# A table of volume per atom and density for crystals of space group P3m1

For this part of the report we calculated the volume per atom and density of 14 crystals of space group P3m1 using PBEsol in Quantum ESPRESSO, and the results are collected in the table. Only the mean atomic mass is not a calculated result here. It follows from the formula alone.

| crystal | mean atomic mass (u) | volume per atom (Å³) | density (g/cm³) |
|---|---|---|---|
| Ti2TaWN4 | 64.6 | 9.9 | 10.82 |
| Ni6Pt2Si3Ge | 74.9 | 12.0 | 10.39 |
| Co3Ni2Pd | 66.8 | 11.3 | 9.85 |
| CuAgSn2 | 102.2 | 20.3 | 8.38 |
| Cu3TeSe2 | 79.4 | 20.3 | 6.50 |
| Ti3TaAl2C2 | 50.3 | 13.7 | 6.09 |
| Cd3TeSe2 | 103.8 | 30.2 | 5.71 |
| InB2As3 | 60.2 | 17.7 | 5.65 |
| In6SbAs5 | 98.8 | 29.2 | 5.61 |
| Ga2InAs3 | 79.8 | 24.5 | 5.40 |
| GaIn5P6 | 69.1 | 24.5 | 4.68 |
| LaScS3 | 56.0 | 22.3 | 4.17 |
| Hf2WSiO8 | 58.1 | 25.5 | 3.79 |
| Al3SbP2 | 44.1 | 23.1 | 3.18 |

When we compare the volume per atom with the density, we see that a larger volume per atom usually comes with a lower density. This does not hold for Cd3TeSe2 and LaScS3, though: the volume per atom of Cd3TeSe2 is larger (30.2 Å³ compared with 22.3 Å³), yet its density is higher than that of LaScS3 (5.71 g/cm³ compared with 4.17 g/cm³). Cd3TeSe2 takes up more volume per atom than LaScS3 but still has the higher density. The reason is the mean atomic mass: 103.8 u for Cd3TeSe2 compared with 56.0 u for LaScS3. Since density is this mass over the volume per atom, the heavier atoms win out. The volume per atom ranges from 9.9 Å³ for Ti2TaWN4 up to 30.2 Å³ for Cd3TeSe2.